## Calculated elastic constant C44 and Young's modulus of crystals that contain selenium

For 11 crystals that contain selenium, the elastic constant C44 and Young's modulus given below were calculated with AM05 using SIESTA.

| crystal | structure | C44 (GPa) | Young's modulus (GPa) |
|---|---|---|---|
| Ge3SeS2 | P-3m1 | 69 | 116.83 |
| Pb3SeS2 | P-3m1 | 48 | 79.28 |
| Cd2SeS | P-4m2 | 25 | 46.02 |
| Bi2SeO2 | I4/mmm | 21 | 93.23 |
| Hg2SeS | P-4m2 | 19 | 32.49 |
| NbCu3Se4 | P-43m | 18 | 55.20 |
| PbSe | rock salt | 17 | 72.01 |
| Cd2TeSe | P3m1 | 12 | 36.93 |
| Rb2GaInSe4 | I-42m | 9 | 30.18 |
| Rb2ScInSe4 | I-42m | 9 | 28.09 |
| LiInSe | P4/mmm | 4 | 34.96 |

- Of all entries, the highest elastic constant C44 belongs to Ge3SeS2 (69 GPa) and the lowest elastic constant C44 to LiInSe (4 GPa).
- The elastic constant C44 and the Young's modulus tend to rise together in this table.
- Take Cd2SeS and PbSe. The elastic constant C44 of Cd2SeS is higher, 25 GPa against 17 GPa, but its Young's modulus, 46.02 GPa, is lower than that of PbSe, 72.01 GPa.
- Hg2SeS is a further exception when compared with Cd2TeSe. Its elastic constant C44 is higher, 19 GPa versus 12 GPa, but its Young's modulus is lower, 32.49 GPa versus 36.93 GPa.